The data set covers 10 crystals that contain manganese. Their net spin moments per atom are computed values, from PBEsol calculations run in FLEUR MaX-R8.1. Before these calculations, all geometries had been optimised using PBE. The column giving mean atomic mass is obtained from each formula and is not an outcome of the calculations.

```
crystal	structure	net moment per atom (μB)	mean atomic mass (u)
MnCdTe2	R3m	1.2	105.6
MnTe2	Pa-3	1.1	103.4
MnCdSe2	R3m	1.2	81.3
Mn2AlIn3Co2	Fmmm	0.9	74.9
Mn3IrN	Pm-3m	1.7	74.2
MnInNi2	Pm-3m	1.0	71.8
Sc3Mn3Sn2	P-6m2	1.0	67.1
Mn5Ga3	P6_3/mcm	1.7	60.5
MnFe3Co2	P4/mmm	2.1	56.7
ZrMnO3	R3c	1.0	38.8
```

Across these entries, net spin moment per atom does not follow mean atomic mass in any obvious way. Across the set, net spin moment per atom ranges from 0.9 μB for Mn2AlIn3Co2 to 2.1 μB for MnFe3Co2.